### Computed maximum shift of a host atom and outward shift of the neighbours of point defects in crystals that contain phosphorus

Calculations with PBEsol in VASP 6.6.1 supply the maximum shift of a host atom and outward shift of the neighbours of 10 point defects in crystals that contain phosphorus, and the table collects the results.

<table>
<tr><th>crystal</th><th>crystal structure</th><th>defect</th><th>max. shift of a host atom (Å)</th><th>mean outward shift of neighbours (Å)</th></tr>
<tr><td>Al5SbAs3P</td><td>Cm</td><td>As vacancy (site 1 of 3), cell of 29 atoms</td><td>0.752</td><td>-0.324</td></tr>
<tr><td>Al3In3AsP5</td><td>P3m1</td><td>Al vacancy (site 2 of 3), cell of 35 atoms</td><td>0.497</td><td>-0.053</td></tr>
<tr><td>GaIn2P3</td><td>Imm2</td><td>P vacancy (next to 2 Ga and 2 In), cell of 29 atoms</td><td>0.494</td><td>-0.066</td></tr>
<tr><td>Al3P2N</td><td>P3m1</td><td>Al vacancy (next to 3 N and 1 P), cell of 23 atoms</td><td>0.419</td><td>0.236</td></tr>
<tr><td>GaIn3AsP3</td><td>R3m</td><td>P vacancy (next to 4 In), cell of 31 atoms</td><td>0.403</td><td>-0.187</td></tr>
<tr><td>MoPO5</td><td>P4/n</td><td>P vacancy, cell of 27 atoms</td><td>0.177</td><td>0.176</td></tr>
<tr><td>SrCd2SbP</td><td>P3m1</td><td>Sb-on-Cd antisite (4-fold site), cell of 30 atoms</td><td>0.169</td><td>0.164</td></tr>
<tr><td>GaInP2</td><td>Pm</td><td>Ga-on-In antisite (site 1 of 3), cell of 24 atoms</td><td>0.157</td><td>-0.120</td></tr>
<tr><td>AlGa4In3P8</td><td>Pm</td><td>Ga-on-In antisite (site 1 of 3), cell of 32 atoms</td><td>0.137</td><td>-0.131</td></tr>
<tr><td>AlPt5P</td><td>P4/mmm</td><td>Al vacancy, cell of 27 atoms</td><td>0.022</td><td>-0.009</td></tr>
</table>

Knowing the outward shift of the neighbours of a crystal in this table tells us little about its maximum shift of a host atom, since the two are not related in any evident way. Of all the crystals in the table, the Al vacancy in Al3P2N has the largest outward shift of the neighbours, at 0.236 Å, whereas the As vacancy in Al5SbAs3P has the smallest outward shift of the neighbours, at -0.324 Å.